### Sheets that contain zirconium: band gap and mean nearest-neighbour distance

This table lists band gap and mean nearest-neighbour distance for 12 sheets that contain zirconium. All values were calculated with rev-vdW-DF2 in Quantum ESPRESSO 7.5.

```
crystal             form  band gap (eV)  mean nearest-neighbour distance (Å)
ZrHf2Se5S   single layer          0.609                                 2.63
ZrNCl           2 layers          1.821                                 2.34
ZrSeS2      single layer          0.848                                 2.41
ZrHf3Se8    single layer          0.535                                 2.68
ZrSn3S8     single layer          0.663                                 2.58
Zr3Te2Se4   single layer          0.000                                 2.74
ZrSe2           2 layers          0.344                                 2.69
ZrHf4S10    single layer          1.153                                 2.55
Zr2Hf3S10       2 layers          1.082                                 2.55
ZrHfSe3S    single layer          0.499                                 2.62
ZrSnF6      single layer          4.884                                 2.08
ZrHfTe2Se2      2 layers          0.000                                 2.75
```

The mean nearest-neighbour distance ranges from 2.08 Å for ZrSnF6 to 2.75 Å for ZrHfTe2Se2. The band gaps mostly run against the mean nearest-neighbour distances. A crystal with a larger mean nearest-neighbour distance usually has a smaller band gap. Compare ZrHf4S10 with ZrSeS2. The mean nearest-neighbour distance of ZrHf4S10, 2.55 Å, is larger than the 2.41 Å of ZrSeS2. The band gap of ZrHf4S10, 1.153 eV, is larger than the 0.848 eV of ZrSeS2. This goes against the tendency.